### Crystals that contain bismuth: minimum direct gaps

For 9 crystals that contain bismuth, we calculated minimum direct gaps with optB88-vdW in CP2K. The results are in the table. Before the calculations, the structures were relaxed with PBE+D3(BJ). Mean atomic masses come from the formulas, not from the calculations. Not all of these crystals may be possible to make. Some are known only from calculations.

```
crystal              mean atomic mass (u)  minimum direct gap (eV)
BiSb3Te3Se3 (R3m)                   119.4                     0.27
Bi2Sb2Te4SeS (Cm)                   128.3                     0.34
BiSbTe2Se (R3m)                     133.0                     0.27
Bi2SeO5 (Aem2)                       72.1                     2.84
YBiTeO2 (I4mm)                       91.5                     1.64
PbBi6Te10 (R-3m)                    161.0                     0.18
Bi3SbTe5Se (Pm)                     146.6                     0.27
BiSbS3 (P2_1/m)                      85.4                     0.54
Nb2PbBi2O9 (I4/mmm)                  68.2                     2.17
```

The largest minimum direct gap is found for Bi2SeO5 (2.84 eV), the smallest minimum direct gap for PbBi6Te10 (0.18 eV). Crystals with a larger minimum direct gap mostly have a lower mean atomic mass. Compare Bi2Sb2Te4SeS and BiSb3Te3Se3. Bi2Sb2Te4SeS has a larger minimum direct gap (0.34 eV, against 0.27 eV for BiSb3Te3Se3), but a higher mean atomic mass (128.3 u, against 119.4 u). The mean minimum direct gap is 2.22 eV for the 3 crystals that contain oxygen and 0.31 eV for the rest.